This screening covers 7 crystals of space group R3m. For each crystal, the longitudinal speed of sound, shear modulus and elastic constant C44 were computed at the PBEsol level using VASP.

| crystal | longitudinal speed of sound (km/s) | shear modulus (GPa) | C44 (GPa) |
|---|---|---|---|
| Hg2SeS | 3.1 | 14.8 | 12.6 |
| ZnCdSeS | 4.2 | 21.6 | 18.8 |
| Zn2Cd2TeS3 | 4.1 | 18.5 | 13.5 |
| Mg4HgS5 | 5.0 | 17.3 | 15.8 |
| Mg2TeSe | 4.0 | 13.2 | 11.1 |
| ZnTe | 3.8 | 23.9 | 20.1 |
| Cd2SeS | 3.9 | 16.4 | 13.9 |

Of all crystals listed, Mg4HgS5 has the highest longitudinal speed of sound (5.0 km/s). Hg2SeS has the lowest longitudinal speed of sound (3.1 km/s). Within this set, the shear modulus does not follow the longitudinal speed of sound in any evident way. Of the crystals listed, 4 contain selenium. These have a mean longitudinal speed of sound of 3.8 km/s, compared with 4.3 km/s for the remainder.